## Fermi velocity and density of states near the Fermi level of elemental crystals from calculation

We report the Fermi velocity and density of states near the Fermi level of 11 elemental crystals. Each value was calculated with PBEsol+SOC, as implemented in Elk. The geometries entering these calculations had been relaxed with PBEsol.

<table>
<tr><th>crystal</th><th>mean Fermi velocity (×10⁵ m/s)</th><th>DOS within 0.2 eV of the Fermi level (states/eV per atom)</th></tr>
<tr><td>Sm (hcp)</td><td>0.55</td><td>7.820</td></tr>
<tr><td>Pd (fcc)</td><td>2.92</td><td>2.057</td></tr>
<tr><td>Ni (fcc)</td><td>2.84</td><td>1.635</td></tr>
<tr><td>Pt (fcc)</td><td>4.05</td><td>1.586</td></tr>
<tr><td>Rb (bcc)</td><td>7.30</td><td>0.890</td></tr>
<tr><td>K (bcc)</td><td>8.36</td><td>0.736</td></tr>
<tr><td>Sn (I4_1/amd)</td><td>12.73</td><td>0.464</td></tr>
<tr><td>In (bcc)</td><td>15.03</td><td>0.456</td></tr>
<tr><td>Na (bcc)</td><td>10.92</td><td>0.448</td></tr>
<tr><td>Cu (fcc)</td><td>10.82</td><td>0.305</td></tr>
<tr><td>Au (fcc)</td><td>12.90</td><td>0.298</td></tr>
</table>

Of the crystals in the table, Sm has the highest density of states near the Fermi level (7.820 states/eV per atom) and Au the lowest density of states near the Fermi level (0.298 states/eV per atom). Crystals with a higher density of states near the Fermi level tend to have a lower Fermi velocity. The trend does not hold for Sn and Cu. Although the density of states near the Fermi level of Sn is higher (0.464 states/eV per atom compared with 0.305 states/eV per atom), its Fermi velocity is higher, at 12.73 ×10⁵ m/s against 10.82 ×10⁵ m/s.